The table lists the volume per atom, basal-plane lattice thermal conductivity at 300 K and density of 8 crystals of two elements, calculated with r2SCAN+rVV10 in VASP.

| crystal | volume per atom (Å³) | basal-plane lattice thermal conductivity at 300 K (W/(m K)) | density (g/cm³) |
|---|---|---|---|
| InS (R-3m) | 26.44 | 14.8 | 4.613 |
| MoTe2 (P6_3/mmc) | 25.79 | 26.5 | 7.537 |
| AlS (R-3m) | 21.82 | 44.6 | 2.247 |
| GaS (R-3m) | 21.59 | 33.4 | 3.915 |
| BS (R-3m) | 13.67 | 216.5 | 2.604 |
| BN (P6_3/mmc) | 8.85 | 357.7 | 2.329 |
| BN (R3m) | 8.75 | 357.8 | 2.356 |
| BN (wurtzite) | 5.90 | 684.7 | 3.493 |

The basal-plane lattice thermal conductivity at 300 K is highest for BN (wurtzite), at 684.7 W/(m K), and lowest for InS, at 14.8 W/(m K). The basal-plane lattice thermal conductivity at 300 K and the volume per atom tend to move in opposite directions across the table. AlS does not follow this pattern: its volume per atom is larger than that of GaS (21.82 Å³ against 21.59 Å³), yet its basal-plane lattice thermal conductivity at 300 K is higher (44.6 W/(m K) against 33.4 W/(m K)).